The table below lists the ionisation energy, electron affinity and band gap I have calculated so far for 8 films that contain lead, using HSE03 in VASP. The crystal structures used here had already been relaxed with PBEsol before I ran these calculations.

```
crystal	crystal structure	film	ionisation energy (eV)	electron affinity (eV)	band gap (eV)
CdPbSeS(11-20)	R3m	6.1 Å	5.5	2.965	2.6
Pb5TeSe2S2(11-20)	R-3m	4.3 Å	5.0	3.139	1.9
Cd2SnPb2S5(11-20)	R3m	8.0 Å	5.1	3.270	1.8
Pb3SeS2(10-10)	P-3m1	3.7 Å	4.6	3.425	1.2
Pb2TeS(110)	P4/mmm	6.3 Å	4.5	3.374	1.2
PbSe(001)	rock salt	15.3 Å	4.6	3.624	1.0
PbTe(100)	NiAs type	8.9 Å	4.7	3.813	0.8
Pb4SeS3(11-20)	R-3m	10.5 Å	4.5	4.207	0.3
```

As far as I can see, the electron affinity tends to run against the band gap: where the band gap is larger, the electron affinity is usually smaller. Among these results, Pb4SeS3(11-20) has the smallest band gap (0.3 eV) and CdPbSeS(11-20) the largest band gap (2.6 eV).